### Crystals that contain titanium compared by shear modulus and volume per atom

Each row is one of 9 crystals that contain titanium, with its calculated shear modulus and volume per atom. The method was PET-OMAD-S, and the program was UPET 0.3.1.

<table>
<tr><th>crystal</th><th>shear modulus (GPa)</th><th>volume per atom (Å³)</th></tr>
<tr><td>TiCoSi (Pnma)</td><td>94.08</td><td>12.63</td></tr>
<tr><td>HfTiN2 (R3m)</td><td>74.01</td><td>13.08</td></tr>
<tr><td>TiAl8CuRh2 (Cmmm)</td><td>52.82</td><td>17.18</td></tr>
<tr><td>Zr2TiN3 (P2/m)</td><td>135.68</td><td>11.02</td></tr>
<tr><td>TiNbC2 (I4_1/amd)</td><td>155.24</td><td>10.47</td></tr>
<tr><td>HfTi2WSi4 (Pm)</td><td>100.67</td><td>14.86</td></tr>
<tr><td>Ti3Mo3P4C2 (P-3m1)</td><td>119.42</td><td>12.96</td></tr>
<tr><td>Ti7TaSi8 (Pmmm)</td><td>50.54</td><td>14.34</td></tr>
<tr><td>TiNb3Si2C6 (P3m1)</td><td>65.36</td><td>12.63</td></tr>
</table>

Crystals with a higher shear modulus tend to have a smaller volume per atom. HfTi2WSi4 breaks the tendency. With 100.67 GPa, its shear modulus is higher than the 65.36 GPa of TiNb3Si2C6. Its volume per atom of 14.86 Å³ is larger than the 12.63 Å³ of TiNb3Si2C6. The shear modulus ranges from 50.54 GPa for Ti7TaSi8 to 155.24 GPa for TiNbC2.